For each of 6 crystals of space group Cmm2 that contain oxygen, we calculated the lattice parameter b, lattice parameter c and band gap with LDA, using VASP.

```
crystal     b (Å)  c (Å)  band gap (eV)
ScHf2NbO8  6.7511  6.283           2.71
Hf2TaIrO8  6.7218  6.202           0.49
Hf2NbIrO8  6.7193  6.194           0.33
Hf2NbVO8   6.6610  6.166           0.00
TaIr2WO8   6.5872  6.148           0.00
Hf2VIrO8   6.6499  6.040           0.00
```

Sorting the table by lattice parameter b shows the band gap mostly increasing along with it.